**Calculated net spin moments per atom for crystals of three elements**

Calculated quantities: net spin moments per atom. Set: 11 crystals of three elements. Method: LDA. Program: FLEUR MaX-R8.1. Structural relaxation was performed separately, with PBE. Mean atomic masses are obtained from the formulas, not from the calculations.

```
crystal             net moment per atom (μB)  mean atomic mass (u)
VSiC2 (P-4m2)                            0.1                 25.76
CrGaO3 (R3c)                             0.6                 33.94
TiCr3N (R-3m)                            0.0                 43.57
MnNiP (P-62m)                            0.7                 48.20
HfFe2O4 (spinel)                         1.1                 50.60
NaCrSe2 (R-3m)                           0.8                 58.23
TaMnP2 (P-3m1)                           0.4                 74.46
FeNi9Pt2 (Cmmm)                          0.8                 81.19
Mn2ZnTe4 (spinel)                        1.1                 97.95
Pr2Ni2I (P6_3/mmc)                       1.0                105.22
Fe2Pd3Pt3 (Fmm2)                         0.9                127.02
```

For the subset of 3 crystals that contain iron, the average net spin moment per atom is 0.9 μB. The complementary subset averages 0.6 μB. In general, where the mean atomic mass is higher, the net spin moment per atom is larger too. The tendency does not hold for FeNi9Pt2 compared with HfFe2O4. Although the mean atomic mass of FeNi9Pt2 is higher (81.19 u against 50.60 u), its net spin moment per atom, 0.8 μB, is smaller than the 1.1 μB of HfFe2O4.